## Computed values for crystals that contain selenium: band gaps

The band gaps of 8 crystals that contain selenium are shown below. They were computed with GPAW 26.7.0 at the PBE0@PBE level. The geometries come from an earlier relaxation with LDA. The mean atomic mass is not a calculated result. It follows from the chemical formula.

| crystal | band gap (eV) | mean atomic mass (u) |
|---|---|---|
| ZnSe (wurtzite) | 3.286 | 72.2 |
| CsHgSbSe3 (Cmc2_1) | 2.223 | 115.4 |
| Bi2SeO2 (I4/mmm) | 1.917 | 105.8 |
| Cd2SeS (R3m) | 2.301 | 84.0 |
| SrSeS (Cc) | 2.470 | 66.2 |
| K2Se (antifluorite) | 3.913 | 52.4 |
| Li2Bi2Se3S (Imm2) | 1.231 | 87.6 |
| Zn3CdSe3S (R3m) | 3.021 | 72.2 |

Crystals with a larger band gap mostly have a lower mean atomic mass. Compare CsHgSbSe3 and Li2Bi2Se3S. The band gap is 2.223 eV for CsHgSbSe3 and 1.231 eV for Li2Bi2Se3S. The mean atomic mass is 115.4 u for CsHgSbSe3 and 87.6 u for Li2Bi2Se3S. So CsHgSbSe3 has the larger band gap but the higher mean atomic mass. Among these crystals, the band gap is largest for K2Se and smallest for Li2Bi2Se3S. The values are 3.913 eV and 1.231 eV.